The table below lists the transverse speed of sound, Young's modulus, mean nearest-neighbour distance and formation energy of 9 crystals that contain tungsten, as calculated with PET-OMat-S in UPET.

| crystal | structure | transverse speed of sound (km/s) | Young's modulus (GPa) | mean nearest-neighbour distance (Å) | formation energy (eV/atom) |
|---|---|---|---|---|---|
| CrWB8 | C2/m | 5.72 | 514.4 | 1.84 | -0.16 |
| CrW3CN3 | Pm | 3.41 | 412.6 | 2.13 | -0.33 |
| HfNbW2C3 | R3m | 2.68 | 250.2 | 2.17 | -0.36 |
| W4Mo3N7 | P3m1 | 3.18 | 348.9 | 2.18 | -0.30 |
| Ta5Nb2WC6 | Pm | 2.87 | 281.1 | 2.19 | -0.47 |
| Ta3W4Mo | Pm | 2.36 | 246.5 | 2.65 | 0.07 |
| TiW2 | I4/mmm | 2.02 | 158.9 | 2.72 | -0.05 |
| WMo6 | Fmmm | 3.19 | 300.6 | 2.74 | 0.00 |
| TiIn6W | C2/m | 1.89 | 84.8 | 2.98 | 0.26 |

The formation energy ranges from -0.47 eV/atom for Ta5Nb2WC6 to 0.26 eV/atom for TiIn6W. A higher formation energy is usually accompanied by a larger mean nearest-neighbour distance in this table. An exception is CrWB8 compared with Ta5Nb2WC6. Its formation energy is higher: -0.16 eV/atom versus -0.47 eV/atom. Its mean nearest-neighbour distance is smaller: 1.84 Å versus 2.19 Å. For the 3 crystals that contain carbon, the formation energy averages -0.39 eV/atom. The other crystals have a mean value of -0.03 eV/atom.